So we have 14 crystals that contain sulfur. For each, the table shows the effective electron mass and minimum direct gap, calculated with rVV10. The code was Quantum ESPRESSO.

```
crystal             electron mass (mₑ)  minimum direct gap (eV)
HgPbS2 (P3m1)                     0.18                    0.735
GeBi2Sb2S7 (P3m1)                 0.23                    0.489
SnBiSbS4 (R3m)                    0.23                    0.482
Pb4TeSeS2 (Pm)                    0.26                    0.433
Sc2Ge2Se2S3 (P3m1)                0.31                    0.990
Sn4TeSeS2 (Pm)                    0.35                    0.728
MgSnS2 (P4/nmm)                   0.54                    1.143
WS2 (P6_3/mmc)                    0.55                    1.692
Hf3SnS8 (P-3m1)                   0.58                    1.619
Al4TeSeS2 (P3m1)                  0.64                    1.025
MoS2 (P6_3/mmc)                   0.67                    1.551
Mo2Se3S (P-3m1)                   0.68                    1.284
ZrHf3S8 (P-3m1)                   0.71                    1.450
CS2 (rutile)                      1.02                    2.630
```

For the minimum direct gap, the two ends are CS2 at 2.630 eV and Pb4TeSeS2 at 0.433 eV. Now compare the effective electron mass with the minimum direct gap. A larger effective electron mass mostly comes with a larger minimum direct gap.

Here's an exception. The effective electron mass of Mo2Se3S, 0.68 mₑ, is larger than the 0.55 mₑ of WS2. Even so, the minimum direct gap of Mo2Se3S is smaller: 1.284 eV, where WS2 has 1.692 eV. Put Pb4TeSeS2 and HgPbS2 side by side as well. Effective electron mass: 0.26 mₑ for Pb4TeSeS2, 0.18 mₑ for HgPbS2. So Pb4TeSeS2 is the one with the larger effective electron mass. Minimum direct gap: 0.433 eV for Pb4TeSeS2, 0.735 eV for HgPbS2. Here the minimum direct gap of Pb4TeSeS2 is the smaller one. Average the minimum direct gap over the 3 crystals that contain tellurium. You get 0.729 eV. Over the rest, 1.279 eV.